Calculated electron affinity and minimum direct gap of films that contain chlorine

Calculated values of electron affinity and minimum direct gap are tabulated for 11 films that contain chlorine. The method is PBE0@PBE and the program GPAW 26.7.0. Structural relaxation had been carried out beforehand with r2SCAN.

| crystal | crystal structure | film | electron affinity (eV) | minimum direct gap (eV) |
|---|---|---|---|---|
| KClO3(010) | P2_1/m | 11.2 Å | 0.569 | 7.77 |
| KCl(110) | CsCl type | 15.9 Å | 0.678 | 6.29 |
| BaClF(100) | P4/nmm | 8.7 Å | 0.694 | 7.02 |
| RbK2Cl3(010) | Immm | 9.5 Å | 0.698 | 6.84 |
| BaCl2(001) | Pnma | 18.7 Å | 0.840 | 7.12 |
| Li3ICl2(110) | I4/mmm | 8.2 Å | 1.006 | 6.63 |
| NaCl(001) | rock salt | 8.4 Å | 1.007 | 7.12 |
| Na3BrCl2(110) | I4/mmm | 11.4 Å | 1.181 | 6.70 |
| Cs2TeCl6(111) | Fm-3m | 6.0 Å | 2.596 | 4.54 |
| Rb2SnCl6(111) | Fm-3m | 17.5 Å | 3.509 | 4.77 |
| AgCl(001) | rock salt | 16.3 Å | 3.811 | 4.57 |

The largest electron affinity belongs to AgCl(001) (3.811 eV) and the smallest to KClO3(010) (0.569 eV). Crystals with a larger electron affinity mostly have a smaller minimum direct gap. The tendency does not hold for NaCl(001) and KCl(110). Although NaCl(001) has the larger electron affinity of the two (1.007 eV, 0.678 eV), its minimum direct gap of 7.12 eV is larger than the 6.29 eV of KCl(110). The 3 crystals that contain potassium have a mean electron affinity of 0.648 eV. The others average 1.831 eV.